In this example, 8 crystals that contain selenium are compared. Their effective electron mass and effective hole mass were calculated with r2SCAN, using VASP. A different method, PBEsol, had been used to relax the crystal structures before these calculations were made. The mean atomic mass in the table is not a result of the calculations. It follows directly from the formula.

```
crystal       structure  electron mass (mₑ)  hole mass (mₑ)  mean atomic mass (u)
MgPb2Se2S        Cmc2_1               0.198             0.2                104.78
Zn3Pb2SeS4          R3m               0.964             0.4                 81.78
Be3Cd3SeS5         P3m1               0.277             0.6                 50.29
Mg2Zn4Te3Se3       P3m1               0.174             0.3                 77.49
Mg5Se2S3            R3m               0.254             0.8                 37.56
Sr2YInSe5        Cmc2_1               0.252             0.6                 85.98
Li2SeC2SN2           Pm               1.397             1.3                 22.12
Mg8SeS7            P3m1               0.272             0.8                 31.11
```

As a rule, crystals with a higher mean atomic mass are seen to have a smaller effective hole mass, although there are exceptions. An exception to this tendency is formed by Sr2YInSe5 and Mg2Zn4Te3Se3. The mean atomic mass of Sr2YInSe5 is higher (85.98 u against 77.49 u), yet its effective hole mass (0.6 mₑ) is larger than that of Mg2Zn4Te3Se3 (0.3 mₑ).